# Computed density of states near the Fermi level and Fermi velocity for a set of crystals of space group P6/mmm

We begin with a table of 6 crystals of space group P6/mmm and their density of states near the Fermi level and Fermi velocity. The values come from calculations with LDA, carried out in GPAW 26.7.0. The crystal structures were relaxed beforehand with r2SCAN, a different method from the one used for these values. The column with the mean atomic mass is not calculated. Its values follow from the formula of each crystal.

```
crystal	DOS within 0.2 eV of the Fermi level (states/eV per atom)	mean Fermi velocity (×10⁵ m/s)	mean atomic mass (u)
MgB2	0.2	8.79	15
MoB2	0.5	6.37	39
BaSi2	0.6	5.61	64
TaB2	0.3	9.06	68
HfSi2	0.5	7.57	78
HfBe2	0.5	4.82	66
```

Of all the crystals listed, TaB2 has the highest Fermi velocity, at 9.06 ×10⁵ m/s. The lowest Fermi velocity belongs to HfBe2, at 4.82 ×10⁵ m/s. Crystals with a higher Fermi velocity tend to have a lower density of states near the Fermi level.

The tendency is not without exceptions. Compare BaSi2 with HfBe2: the Fermi velocity of BaSi2, 5.61 ×10⁵ m/s, is higher than the 4.82 ×10⁵ m/s of HfBe2, and yet the density of states near the Fermi level of BaSi2, 0.6 states/eV per atom, is higher than that of HfBe2, 0.5 states/eV per atom. On average, the Fermi velocity is 8.07 ×10⁵ m/s for the 3 crystals that contain boron and 6.00 ×10⁵ m/s for the rest.